Volume per atom, effective electron mass and formation energy for a set of crystals of three elements

Calculated values of volume per atom, effective electron mass and formation energy are reported here for 14 crystals of three elements. All calculations used PBEsol as implemented in VASP 6.6.1.

| crystal | volume per atom (Å³) | electron mass (mₑ) | formation energy (eV/atom) |
|---|---|---|---|
| TiGe3O8 (P-43m) | 9.2 | 0.4 | -1.665 |
| Al3Ga2N5 (R3m) | 10.8 | 0.2 | -1.143 |
| GaAlN2 (Pmc2_1) | 10.9 | 0.2 | -1.070 |
| GaInO3 (R32) | 11.2 | 0.2 | -1.770 |
| NaTlO2 (R-3m) | 13.5 | 0.2 | -1.154 |
| Si3CO8 (Fmm2) | 15.6 | 0.6 | -2.321 |
| LaAuO2 (P6_3/mmc) | 18.9 | 0.5 | -2.232 |
| ZrTi2O6 (C2) | 21.1 | 1.2 | -3.092 |
| Ca5As3H (P6_3/mcm) | 22.1 | 0.9 | -1.135 |
| SrGa2As2 (P2_1/c) | 23.6 | 0.3 | -0.610 |
| K4H3Cl (Pm-3m) | 25.6 | 0.5 | -0.627 |
| Al3Sb2As (I-4m2) | 27.1 | 0.1 | -0.190 |
| BaPbCl6 (R-3m) | 28.1 | 0.2 | -1.361 |
| CsMgBr3 (P6_3/mmc) | 31.9 | 0.3 | -1.810 |

Volume per atom and formation energy show no consistent connection in these data. Averaged over the 6 entries that contain oxygen, the volume per atom is 14.9 Å³, compared with 22.5 Å³ for the rest.